Computed change in volume per atom and distance to the site's neighbours: point defects in crystals that contain tin

In this example we computed the change in volume per atom and distance to the site's neighbours of 11 point defects in crystals that contain tin. Every calculation used r2SCAN and was run in the unnamed plane-wave code.

```
crystal,crystal structure,defect,change in volume (%),mean distance to neighbours (Å)
ScAgSn,P-62m,16.7% Pb,4.600,3.229
Ge7Sn,Amm2,"Sb-doped, cell of 32 atoms",0.959,2.638
Ge2Sn4Te3Se3,Pm,"Sb-doped, cell of 24 atoms",-1.718,3.017
K2GeSnSb2,P3m1,"Bi-doped, cell of 48 atoms",0.868,2.948
Si7Ge4Sn,Cm,14.3% P,-1.121,2.372
Nb4Sn3,I4/mmm,"Al-doped, cell of 35 atoms",-0.841,3.141
Si2Ge5Sn,P3m1,"Tl-doped, cell of 32 atoms",-0.143,2.597
SnO2,rutile,12.5% P,13.615,2.414
Si7SnC8,F-43m,"Sb-doped, cell of 32 atoms",2.528,2.099
Ga4SnSb2Se,I-42m,"Te-doped, cell of 32 atoms",1.296,2.758
Ti5Sn3,P6_3/mcm,"Bi-doped, cell of 32 atoms",0.554,2.964
```

We also compared the distance to the site's neighbours with the change in volume per atom, but in this table the two showed no clear relation. The largest change in volume per atom in the table belonged to SnO2 with 12.5% P, with 13.615 %, and the smallest to Sb-doped Ge2Sn4Te3Se3, with -1.718 %.